This table covers 9 crystals of space group P31m that contain phosphorus. The lattice parameter c and volume per atom shown for each were calculated with LDA, with CP2K as the code.

\begin{tabular}{lrr}
\hline
crystal & c (Å) & volume per atom (Å³) \\
\hline
GeSn2Pb3P6 & 8.65 & 28.01 \\
Ge2SnPb3P6 & 8.60 & 27.04 \\
Al3Ga3Sb2As3P & 6.66 & 23.57 \\
Al3Ga2InP6 & 6.36 & 20.63 \\
AlGa5P6 & 6.29 & 19.76 \\
Al6As3PN2 & 5.98 & 17.05 \\
Al2Ga3InP3N3 & 5.85 & 15.53 \\
Al6As2PN3 & 5.81 & 15.19 \\
Al6AsP2N3 & 5.77 & 14.88 \\
\hline
\end{tabular}

The largest lattice parameter c in the table belongs to GeSn2Pb3P6 (8.65 Å), and the smallest to Al6AsP2N3 (5.77 Å). Every crystal holds the same place in the table whether we sort by volume per atom or by lattice parameter c. The 4 crystals that contain nitrogen have a mean lattice parameter c of 5.85 Å, compared with 7.31 Å for the others.